This table covers 10 crystals of space group R3m. Their minimum direct gap and mean nearest-neighbour distance were obtained from calculations with HSE06 in the unnamed code. The column for mean atomic mass reflects only the formula of each crystal, not any calculated property.

```
crystal      minimum direct gap (eV)  mean atomic mass (u)  mean nearest-neighbour distance (Å)
SnTe                             0.5                 123.2                                 3.06
ZnS                              3.3                  48.7                                 2.35
ZnTe                             2.2                  96.5                                 2.66
AlGaIn2As4                       0.8                  78.3                                 2.51
PbTiO3                           3.7                  60.6                                 1.97
ScAgSeS                          2.7                  66.0                                 2.68
Mg2Zn3TeSe4                      1.5                  68.8                                 2.51
ZnO                              2.5                  40.7                                 1.98
MgTe                             3.3                  76.0                                 2.80
ZnSe                             2.4                  72.2                                 2.47
```

A higher mean atomic mass tends to go with a smaller minimum direct gap, although not in every case. MgTe has a higher mean atomic mass than ZnO (76.0 u against 40.7 u), yet its minimum direct gap is larger, at 3.3 eV against 2.5 eV. The minimum direct gap ranges from 0.5 eV for SnTe to 3.7 eV for PbTiO3. The results say nothing about whether all of these crystals can be produced, and some are purely hypothetical.